## Phosphorus vacancies: defect formation energy and maximum gap near the Fermi level

Here are 11 phosphorus vacancies together with their defect formation energy and maximum gap near the Fermi level. These values are calculated, not measured: the method is PBE, and the program is CP2K 2026.2.

```
crystal    crystal structure                                               defect  defect formation energy (eV)  max. gap near the Fermi level (eV)
LiP5                  Pna2_1            P vacancy (site 5 of 5), cell of 23 atoms                           1.0                               0.256
Ga2AsP                   R3m                          P vacancy, cell of 27 atoms                           2.2                               0.273
Al2PN                    R3m                          P vacancy, cell of 27 atoms                           1.4                               0.364
Ga5InP6                   Cm            P vacancy (site 5 of 6), cell of 23 atoms                           2.2                               0.380
Ga4AsP3                 Amm2            P vacancy (site 1 of 2), cell of 31 atoms                           3.1                               0.394
Na4CuAuP2               C2/m                          P vacancy, cell of 31 atoms                           2.5                               0.479
In4As3P                P-43m                          P vacancy, cell of 31 atoms                           2.5                               0.483
InP              zinc blende                          P vacancy, cell of 31 atoms                           2.0                               0.808
AlGaInP3                Imm2  P vacancy (next to 2 Al and 2 Ga), cell of 29 atoms                           3.8                               0.820
Al4GaP5                  R3m            P vacancy (site 2 of 5), cell of 29 atoms                           3.6                               0.909
Al2AsP                 P-4m2                          P vacancy, cell of 31 atoms                           4.4                               0.940
```

Reading down the maximum gap near the Fermi level column, the P vacancy in Al2AsP has the largest value at 0.940 eV, and the P vacancy in LiP5 has the smallest at 0.256 eV. As a rule, maximum gap near the Fermi level and defect formation energy move together in this table. A larger maximum gap near the Fermi level tends to come with a higher defect formation energy, though not in every case. A departure from this is found for the P vacancy in InP and the P vacancy in Ga4AsP3. Although the maximum gap near the Fermi level of the P vacancy in InP is larger (0.808 eV versus 0.394 eV), its defect formation energy is lower (2.0 eV versus 3.1 eV). Look at the P vacancy in InP next to the P vacancy in AlGaInP3: a maximum gap near the Fermi level of 0.808 eV against 0.820 eV is hardly a difference, but a defect formation energy of 2.0 eV against 3.8 eV clearly is. All defects here are neutral. Their energies refer to atoms exchanged with the pure elements.